**Minimum direct gap and surface energy relative to the bulk and H2 of films with (110) faces**

This table gives calculated minimum direct gap and surface energy relative to the bulk and H2 of 6 films with (110) faces. The calculations were done with PBE in VASP 6.6.1.

```
crystal       crystal structure             film  minimum direct gap (eV)  surface energy against bulk and H2 (J/m²)
SnC(110)            zinc blende  5.4 Å, H-capped                     2.46                                     -0.241
SiC(110)            zinc blende  7.8 Å, H-capped                     2.19                                     -0.081
Si(110)                 diamond  9.7 Å, H-capped                     1.08                                      0.141
SiGe(110)           zinc blende  7.9 Å, H-capped                     1.28                                      0.213
SiGe2Sn(110)              I-42d  8.3 Å, H-capped                     1.19                                      0.325
GeSn(110)           zinc blende  8.8 Å, H-capped                     0.56                                      0.415
```

The minimum direct gap ranges from 0.56 eV for GeSn(110) to 2.46 eV for SnC(110). A larger minimum direct gap tends to come with a lower surface energy relative to the bulk and H2. Compare SiGe(110) and Si(110). With 1.28 eV, the minimum direct gap of SiGe(110) is larger than the 1.08 eV of Si(110), yet its surface energy relative to the bulk and H2, 0.213 J/m², is higher than 0.141 J/m². Splitting the table by whether the crystals contain germanium gives a mean minimum direct gap of 1.01 eV for those 3 and 1.91 eV for the others.